Table of densities for crystals that contain magnesium

The densities of 8 crystals that contain magnesium were calculated with PBE, using VASP, and are collected in the table. The mean atomic mass column is obtained from the formula, not from the calculations.

```
crystal	structure	density (g/cm³)	mean atomic mass (u)
MgS	P2_1	2.1	28.18
Mg3Te	P6/mmm	2.5	50.13
MgZrF6	Fm-3m	2.9	28.69
Mg3Sn2N2	C2/m	4.1	48.34
MgGe2N3	P3m1	4.6	35.26
Mg2Zn3Te5	R3m	4.7	88.28
Mg3Hf	Cu3Au type	4.8	62.85
KMgPd3	P4/mmm	5.6	76.53
```

The mean atomic mass and the density tend to rise together. The tendency does not hold for Mg3Te and MgGe2N3. Although Mg3Te has the higher mean atomic mass of the two (50.13 u, 35.26 u), its density of 2.5 g/cm³ is lower than the 4.6 g/cm³ of MgGe2N3.

The heavier atoms of Mg3Te would by themselves raise its density, but each occupies 33.1 Å³ against 12.8 Å³ in MgGe2N3, and this makes Mg3Te the less dense crystal. The density ranges from 2.1 g/cm³ for MgS to 5.6 g/cm³ for KMgPd3.